Using MACE-MPA-0 in MACE 0.3.16, we calculated the mean nearest-neighbour distance and density of 12 crystals of three elements, and the results are listed below. The mean atomic mass is not a calculated result. It follows directly from the formula.

| crystal | mean nearest-neighbour distance (Å) | mean atomic mass (u) | density (g/cm³) |
|---|---|---|---|
| GeSiC2 (R3m) | 1.780 | 31.2 | 4.339 |
| Y2Ru2O7 (Fd-3m) | 2.073 | 44.7 | 6.052 |
| TiTaO4 (R-3m) | 2.104 | 48.8 | 8.006 |
| MnCdO2 (R3m) | 2.111 | 49.8 | 5.314 |
| Hf3SnO8 (P4/mmm) | 2.199 | 65.2 | 9.881 |
| Ta3W2C5 (R-3m) | 2.202 | 97.1 | 14.804 |
| Ga2BAs3 (P3m1) | 2.297 | 62.5 | 5.057 |
| NaVS2 (C2/m) | 2.548 | 34.5 | 3.183 |
| NiWSi2 (P4/mmm) | 2.555 | 74.7 | 9.724 |
| BeSnSe2 (R-3m) | 2.633 | 71.4 | 5.814 |
| Mn5CuSe6 (R-3) | 2.667 | 67.7 | 5.716 |
| NbAlRu2 (P4/mmm) | 2.677 | 80.5 | 8.945 |

In most cases, the crystals with a larger mean nearest-neighbour distance also show a higher mean atomic mass. Exceptions exist. For Mn5CuSe6, the mean nearest-neighbour distance is 2.667 Å and the mean atomic mass 67.7 u, for Ta3W2C5 they are 2.202 Å and 97.1 u, so the mean nearest-neighbour distance of Mn5CuSe6 is larger while its mean atomic mass is lower. Despite nearly matching mean nearest-neighbour distance (2.548 Å for NaVS2, 2.555 Å for NiWSi2), the two differ clearly in mean atomic mass, with 34.5 u and 74.7 u. The largest mean nearest-neighbour distance in the table belongs to NbAlRu2 (2.677 Å). The smallest mean nearest-neighbour distance belongs to GeSiC2 (1.780 Å).